Density and mean nearest-neighbour distance in crystals of space group P4/mmm

None of the numbers in this table were measured. They are the density and mean nearest-neighbour distance of 18 crystals of space group P4/mmm, computed with optB88-vdW in SIESTA 5.4.2. One column is different in kind: the mean atomic mass is simply worked out from the formula of each crystal.

```json
[
  {"crystal": "TaIr2W", "mean atomic mass (u)": 187, "density (g/cm³)": 19.882, "mean nearest-neighbour distance (Å)": 2.7796},
  {"crystal": "PtRu", "mean atomic mass (u)": 148, "density (g/cm³)": 16.617, "mean nearest-neighbour distance (Å)": 2.7468},
  {"crystal": "La2In8Ir", "mean atomic mass (u)": 126, "density (g/cm³)": 8.064, "mean nearest-neighbour distance (Å)": 3.1102},
  {"crystal": "Cs2InAuBr6", "mean atomic mass (u)": 106, "density (g/cm³)": 5.177, "mean nearest-neighbour distance (Å)": 2.9547},
  {"crystal": "TaAl", "mean atomic mass (u)": 104, "density (g/cm³)": 10.196, "mean nearest-neighbour distance (Å)": 2.8345},
  {"crystal": "Cs2InAgBr6", "mean atomic mass (u)": 97, "density (g/cm³)": 4.747, "mean nearest-neighbour distance (Å)": 2.9391},
  {"crystal": "Cs2InCuBr6", "mean atomic mass (u)": 92, "density (g/cm³)": 4.783, "mean nearest-neighbour distance (Å)": 2.8995},
  {"crystal": "Zr2SeN", "mean atomic mass (u)": 69, "density (g/cm³)": 6.771, "mean nearest-neighbour distance (Å)": 2.5642},
  {"crystal": "HfTiCN", "mean atomic mass (u)": 63, "density (g/cm³)": 9.398, "mean nearest-neighbour distance (Å)": 2.2252},
  {"crystal": "FeCo2Ni", "mean atomic mass (u)": 58, "density (g/cm³)": 8.739, "mean nearest-neighbour distance (Å)": 2.4895},
  {"crystal": "SrNb2PbO6", "mean atomic mass (u)": 58, "density (g/cm³)": 7.065, "mean nearest-neighbour distance (Å)": 2.1992},
  {"crystal": "SrZr2PbO6", "mean atomic mass (u)": 57, "density (g/cm³)": 6.519, "mean nearest-neighbour distance (Å)": 2.2569},
  {"crystal": "ZnCdO2", "mean atomic mass (u)": 52, "density (g/cm³)": 7.356, "mean nearest-neighbour distance (Å)": 2.2699},
  {"crystal": "BaSrZr2O6", "mean atomic mass (u)": 50, "density (g/cm³)": 5.653, "mean nearest-neighbour distance (Å)": 2.2705},
  {"crystal": "Sr2HfTiO6", "mean atomic mass (u)": 50, "density (g/cm³)": 6.269, "mean nearest-neighbour distance (Å)": 2.1483},
  {"crystal": "Al4Ni3Pd", "mean atomic mass (u)": 49, "density (g/cm³)": 6.279, "mean nearest-neighbour distance (Å)": 2.5410},
  {"crystal": "Al4Ni3Cu", "mean atomic mass (u)": 43, "density (g/cm³)": 5.752, "mean nearest-neighbour distance (Å)": 2.5173},
  {"crystal": "Li4SO", "mean atomic mass (u)": 13, "density (g/cm³)": 1.741, "mean nearest-neighbour distance (Å)": 2.2155}
]
```

The mean nearest-neighbour distance ranges from 2.1483 Å for Sr2HfTiO6 up to 3.1102 Å for La2In8Ir. The mean nearest-neighbour distance and the mean atomic mass are broadly linked, in that crystals with a larger mean nearest-neighbour distance mostly show a higher mean atomic mass.

One exception is Al4Ni3Cu. Its mean nearest-neighbour distance of 2.5173 Å is larger than the 2.1992 Å of SrNb2PbO6, but its mean atomic mass, at 43 u, is lower than that of SrNb2PbO6, at 58 u. A further exception appears with Al4Ni3Pd and HfTiCN. The mean nearest-neighbour distance of Al4Ni3Pd is larger, at 2.5410 Å compared with 2.2252 Å for HfTiCN, but its mean atomic mass, 49 u, is lower than that of HfTiCN, which is 63 u. Along Cs2InCuBr6 2.8995 Å, Cs2InAgBr6 2.9391 Å, Cs2InAuBr6 2.9547 Å, which differ only in one element taken from successive rows of the same group, the mean nearest-neighbour distance increases throughout.